### Computed volumes per atom for a set of crystals of space group P3m1

This table gives volumes per atom for 15 crystals of space group P3m1. The values are not measured. They were calculated with PBE, using GPAW 26.7.0. The mean atomic mass in the table is not a result of the calculations. It follows directly from the chemical formula.

```
crystal      volume per atom (Å³)  mean atomic mass (u)
Si9GeC2                     17.60                 29.12
Ti2CN                        9.90                 30.44
Al2InP2N                    18.99                 40.79
VGaGeC                      16.15                 51.33
Si5Ge5Sn2                   24.28                 61.75
HfTaV2N4                    10.03                 64.67
HfVAlC                      14.35                 67.11
ZnCdSeS                     24.64                 72.21
Mn3CdSe4                    26.88                 74.14
ZnCd3Se4                    28.05                 89.81
BaCd2SeC                    24.27                 90.63
Zn2Hg2TeS3                  25.60                 94.47
ZnBeCdTe3                   29.13                 94.93
ZnCd2TeSe2                  29.46                 95.96
CoPd3Te2Se2                 19.39                 98.92
```

ZnCd2TeSe2 has the largest volume per atom, 29.46 Å³. Ti2CN has the smallest, 9.90 Å³. Crystals with a higher mean atomic mass mostly have a larger volume per atom as well. This is a tendency, not a strict rule. Compare CoPd3Te2Se2 and Mn3CdSe4. CoPd3Te2Se2 has the higher mean atomic mass, 98.92 u against 74.14 u. Its volume per atom, however, is smaller: 19.39 Å³ against 26.88 Å³. The tendency also fails for HfTaV2N4 and Si9GeC2. HfTaV2N4 has the higher mean atomic mass of the two (64.67 u and 29.12 u), yet the volume per atom of HfTaV2N4, 10.03 Å³, is smaller than the 17.60 Å³ of Si9GeC2. The mean volume per atom is 12.97 Å³ for the 3 crystals that contain nitrogen and 23.32 Å³ for the crystals that do not.